# Crystals that contain magnesium: minimum optical phonon frequency, maximum zone-centre phonon frequency without LO shift and volume per atom

This table gives calculated values of the minimum optical phonon frequency, maximum zone-centre phonon frequency without LO shift and volume per atom for 12 crystals that contain magnesium. All calculations were carried out with AM05 in VASP.

```
crystal                min. optical phonon at Γ (cm⁻¹)  max. phonon at Γ, no LO shift (cm⁻¹)  volume per atom (Å³)
K2MgH4 (I4/mmm)                                  108.0                                  1154                15.724
Mg2Sn (antifluorite)                             190.4                                   216                25.856
Mg2Ge (antifluorite)                             216.9                                   254                21.619
Mg2AlCuSe4 (I-42m)                                63.3                                   341                23.841
MgS (NiAs type)                                  171.8                                   411                17.536
SrMgTe2 (P4/mmm)                                 -52.9                                   164                31.993
Mg2C (antifluorite)                              375.5                                   405                13.326
MgSc2C2 (P-6m2)                                  109.0                                   595                15.389
MgTiO3 (P4mm)                                     93.4                                   826                12.463
Mg2ZrTiO6 (P4/mmm)                              -304.0                                   891                12.295
MgInSb (half-Heusler)                             95.0                                   146                28.842
MgIn (P4/mmm)                                    141.1                                   202                22.539
```

- If the crystals are compared in pairs, the one with the larger volume per atom usually has the lower maximum zone-centre phonon frequency without LO shift.
- K2MgH4 and Mg2C go against this tendency. The volume per atom is larger for K2MgH4 (15.724 Å³) than for Mg2C (13.326 Å³), whereas the maximum zone-centre phonon frequency without LO shift of K2MgH4, 1154 cm⁻¹, is higher than that of Mg2C, 405 cm⁻¹.
- At the top of the range for volume per atom is SrMgTe2, with 31.993 Å³. At the bottom is Mg2ZrTiO6, with 12.295 Å³.

In the table of phonon frequencies, a negative value is the usual way of writing an imaginary frequency. An imaginary frequency means that the structure is not stable in this form.